Computed minimum direct gap and lattice parameter a across crystals of space group P6_222

This table covers 6 crystals of space group P6_222. Their minimum direct gap and lattice parameter a come from LDA calculations run in GPAW 26.7.0. Of the quantities shown, the mean atomic mass is the one set by the formula alone.

| crystal | minimum direct gap (eV) | mean atomic mass (u) | a (Å) |
|---|---|---|---|
| CO2 | 6.4 | 14.7 | 4.2133 |
| CrSi2 | 0.5 | 36.1 | 4.3429 |
| BeF2 | 7.9 | 15.7 | 4.8363 |
| SiO2 | 5.7 | 20.0 | 5.0688 |
| SiS2 | 2.0 | 30.7 | 6.1727 |
| SiSe2 | 0.9 | 62.0 | 6.5772 |

Crystals with a higher mean atomic mass mostly have a larger lattice parameter a as well. The tendency fails for CrSi2 and SiO2. Although CrSi2 has the higher mean atomic mass, 36.1 u against 20.0 u, its lattice parameter a of 4.3429 Å is smaller than the 5.0688 Å of SiO2. The lattice parameter a ranges from 4.2133 Å for CO2 to 6.5772 Å for SiSe2.